### Table of formation energy and mean nearest-neighbour distance for crystals of space group P6_3mc that contain carbon

We calculated the formation energy and mean nearest-neighbour distance of 13 crystals of space group P6_3mc that contain carbon with PBE. The calculations were run in Quantum ESPRESSO, and the results are collected in the table below. These results do not tell us whether every crystal here can be made. A few of them exist only on paper.

| crystal | formation energy (eV/atom) | mean nearest-neighbour distance (Å) |
|---|---|---|
| TaSiC2 | 0.06 | 1.97 |
| SiC3 | 0.43 | 1.65 |
| TiSi2C3 | -0.16 | 1.92 |
| SiC | -0.27 | 1.89 |
| VSiC2 | 0.07 | 1.91 |
| NbMoCN | -0.53 | 2.19 |
| Ti2MoSiC2 | -0.69 | 2.21 |
| Si2GeC | 0.36 | 2.05 |
| MoSiC2 | 0.27 | 1.94 |
| Ti2WSiC2 | -0.64 | 2.21 |
| NbSiC2 | 0.10 | 1.97 |
| SnC | 0.76 | 2.20 |
| GePbC2 | 1.04 | 2.07 |

In this table the formation energy and the mean nearest-neighbour distance show no clear relation to each other.